### A table of point defects in crystals that contain fluorine with maximum gap near the Fermi level and maximum atomic spin moment

So we have 9 point defects in crystals that contain fluorine. For each, the table shows the maximum gap near the Fermi level and maximum atomic spin moment, calculated with PBE. The code was FLEUR. The geometries here were relaxed with PBEsol first. These calculations used them as they were.

| crystal | crystal structure | defect | max. gap near the Fermi level (eV) | max. spin moment of an atom (μB) |
|---|---|---|---|---|
| Mg3ZnF8 | C2/m | 16.7% Na | 6.1 | 0.2 |
| SrF2 | fluorite | In-doped, cell of 24 atoms | 3.7 | 0.4 |
| BaSr3F8 | R-3m | Na-doped, cell of 36 atoms | 6.9 | 0.1 |
| KF | rock salt | F vacancy, cell of 31 atoms | 5.1 | 0.0 |
| BaBrF | P4/nmm | 25% Te | 3.2 | 0.5 |
| PbF2 | R-3m | 25% Bi, −3% biaxial strain in the (111) plane | 3.4 | 0.3 |
| CsCdF3 | cubic perovskite | 16.7% O | 2.7 | 0.7 |
| CaF2 | fluorite | Cu interstitial, cell of 25 atoms | 1.8 | 0.4 |
| CaPbF4 | P2_1/m | 12.5% O | 3.2 | 0.5 |

Now compare the maximum gap near the Fermi level with the maximum atomic spin moment. A larger maximum gap near the Fermi level mostly comes with a smaller maximum atomic spin moment. Here's an exception. The maximum gap near the Fermi level of BaBrF with 25% Te, 3.2 eV, is larger than the 1.8 eV of the Cu interstitial in CaF2. Even so, the maximum atomic spin moment of BaBrF with 25% Te is larger: 0.5 μB, where the Cu interstitial in CaF2 has 0.4 μB. The maximum atomic spin moment runs from 0.0 μB for the F vacancy in KF up to 0.7 μB for CsCdF3 with 16.7% O.